Data set: minimum direct gaps of crystals of space group P-6m2

What follows is a table of minimum direct gaps for 11 crystals of space group P-6m2, computed with GPAW at the PBE0@PBE level. The crystal structures used here had already been relaxed with r2SCAN before these calculations were run. The mean atomic mass listed here follows from the formula and is therefore independent of the calculations.

| crystal | minimum direct gap (eV) | mean atomic mass (u) |
|---|---|---|
| Mg2ZnO3 | 4.990 | 27.0 |
| Ca2ZnO3 | 4.008 | 32.3 |
| NaCa4AsO3 | 2.410 | 34.0 |
| KCa4AsO3 | 3.003 | 35.8 |
| RbCa4AsO3 | 3.137 | 41.0 |
| CsCa4AsO3 | 3.332 | 46.2 |
| Y2BeP2S | 2.953 | 46.8 |
| Ba2Li2CS | 1.923 | 55.4 |
| Lu2BeP2S | 2.940 | 75.5 |
| La2HfS2N2 | 1.769 | 78.3 |
| Ba2TlPCl2 | 2.038 | 96.8 |

Looking at the minimum direct gap and the mean atomic mass side by side, one tends to fall as the other rises: a larger minimum direct gap mostly comes with a lower mean atomic mass. One departure from this trend is CsCa4AsO3: its minimum direct gap of 3.332 eV is larger than that of NaCa4AsO3 (2.410 eV), yet its mean atomic mass, 46.2 u, is higher than the 34.0 u of NaCa4AsO3. The minimum direct gap increases throughout the series NaCa4AsO3 2.410 eV, KCa4AsO3 3.003 eV, RbCa4AsO3 3.137 eV, CsCa4AsO3 3.332 eV, in which only one element changes, going down its group.

These results do not establish that all of the crystals can be made. Some of them exist only on paper.